# Crystals that contain magnesium: calculated band gap, density and volume per atom

For 16 crystals that contain magnesium, the table gives the band gap, density and volume per atom. These values come from calculations with rev-vdW-DF2, carried out in Quantum ESPRESSO. These results say nothing about whether every crystal here can be made, and some of them exist only on paper.

```
crystal        structure  band gap (eV)  density (g/cm³)  volume per atom (Å³)
SrMgI4              R-3m          1.731             4.46                38.477
MgSnTeSe           P-6m2          0.000             4.07                35.686
MgTe                R-3m          2.042             3.81                33.120
Mg2In2Te2S3        P-3m1          0.969             4.41                26.361
Mg3Bi2S2Cl8         C2/m          1.826             3.76                24.663
MgSnS2              P4mm          0.644             3.49                24.632
MgSi2             rutile          0.000             1.84                24.187
MgCuSe2             P4mm          0.000             4.44                22.991
MgPb3O4             I4mm          2.152             7.51                19.615
MgSn3O4             Amm2          0.975             5.15                17.905
MgTl2C2            P-3m1          0.000             8.93                17.006
MgZn2        cubic Laves          0.000             5.32                16.145
MgNiN2Cl2           Amm2          0.000             3.20                15.736
MgSiF6            P4/mmm          1.324             2.54                13.611
MgCu2F12           P-4m2          0.313             3.15                13.330
MgCuO2              P4mm          0.000             3.83                12.975
```

- Between the volume per atom and the density there is no clear relation in this table.
- We use the fact that density is the mean atomic mass over the volume per atom. Taking the mass in u and the volume in Å³, the density in g/cm³ is this ratio multiplied by 1.6605.
- Of all the crystals listed, MgTl2C2 has the highest density (8.93 g/cm³) and MgSi2 the lowest (1.84 g/cm³).